### Exercise: band gaps for a set of crystals of space group P6_3/mmc that contain sulfur

The band gaps of 7 crystals of space group P6_3/mmc that contain sulfur appear in the table that follows. They come from calculations with PBE, carried out in GPAW. Before these calculations were made, each structure was relaxed using PBEsol. We should add that the mean atomic mass comes from the formula of each crystal rather than from the calculations.

\begin{tabular}{lrr}
\hline
crystal & mean atomic mass (u) & band gap (eV) \\
\hline
InHgS2 & 94.9 & 0.000 \\
BaZrS3 & 64.9 & 0.000 \\
InTlS2 & 95.8 & 0.220 \\
AlInS3 & 47.6 & 1.199 \\
NaS & 27.5 & 1.299 \\
Cs3CuS & 98.9 & 1.777 \\
Rb2S & 67.7 & 1.950 \\
\hline
\end{tabular}

No clear tendency links the mean atomic masses to the band gaps of these crystals. Taking the 3 crystals that contain indium on their own, we find a mean band gap of 0.473 eV. For the remainder the mean is 1.256 eV.